For 9 crystals of the CdI2 type, the lattice parameter c and volume per atom were computed at the MACE-MPA-0 level in MACE and are listed here. The column for mean atomic mass came from the formula alone, not from the calculations.

```
crystal  c (Å)  mean atomic mass (u)  volume per atom (Å³)
Ag2Pt     7.25                136.94                 16.85
PtRu2     6.74                132.41                 14.55
Ta2Si     5.51                129.99                 16.91
Hf2N      5.18                123.66                 15.59
Co2Ir     6.20                103.36                 12.45
RuMo2     2.71                 97.66                 15.13
Cr2C      4.31                 38.67                  9.74
Ti2N      4.80                 36.58                 12.41
CaSi2     4.87                 32.08                 21.16
```

The lattice parameter c was largest for Ag2Pt (7.25 Å) and smallest for RuMo2 (2.71 Å). In most cases, the crystals with the higher mean atomic mass also showed the larger lattice parameter c. The trend did not hold for RuMo2 and CaSi2: RuMo2 had the higher mean atomic mass (97.66 u, against 32.08 u for CaSi2), but its lattice parameter c, 2.71 Å, was smaller than that of CaSi2, 4.87 Å.